This table lists the substitution energy and distance to the site's neighbours of 16 phosphorus-doped crystals, calculated with PBE+D3(BJ) in VASP.

```
crystal      crystal structure                                                               defect  substitution energy (eV)  mean distance to neighbours (Å)
Sb2Te3                    R-3m                                            P-doped, cell of 35 atoms                      0.88                            2.892
SnS2                    P6_3mc                                            P-doped, cell of 24 atoms                      2.26                            2.587
Zr2Pt3Se8S2              P-3m1                                            P-doped, cell of 45 atoms                      1.84                            2.561
GaInSe2                    R3m                                            P-doped, cell of 28 atoms                      1.60                            2.498
Pt2Se3S                   P3m1                                            P-doped, cell of 24 atoms                      0.26                            2.432
TaMoSe2S2                P-6m2    P-doped, −3% biaxial strain in the (0001) plane, cell of 24 atoms                      1.58                            2.428
TaWSe4                   P-6m2  P-doped, +0.5% biaxial strain in the (0001) plane, cell of 24 atoms                      1.05                            2.427
TaWSeS3                   P3m1                                            P-doped, cell of 24 atoms                      1.34                            2.425
W2TeSe3                   P3m1                                            P-doped, cell of 24 atoms                      0.21                            2.423
TaMoS4                   P-6m2                                            P-doped, cell of 24 atoms                      1.76                            2.421
W4SeS7                      Cm                                            P-doped, cell of 24 atoms                      1.76                            2.421
Mo2Se3S                   P3m1                                            P-doped, cell of 36 atoms                      1.65                            2.415
Nb2Mo2Se7S                P3m1                                            P-doped, cell of 36 atoms                      1.25                            2.414
MoS2                  P6_3/mmc                                            P-doped, cell of 24 atoms                      1.74                            2.410
AuSe                      C2/m                                            P-doped, cell of 36 atoms                      0.62                            2.403
PtRhO4                    P3m1                                            P-doped, cell of 24 atoms                      1.70                            2.268
```

P-doped Sb2Te3 comes out on top for distance to the site's neighbours with 2.892 Å, while P-doped PtRhO4 sits at the bottom with 2.268 Å. There is no clear connection between the substitution energy and the distance to the site's neighbours for these crystals. The defects are neutral, and their energies are for atoms exchanged with the pure elements.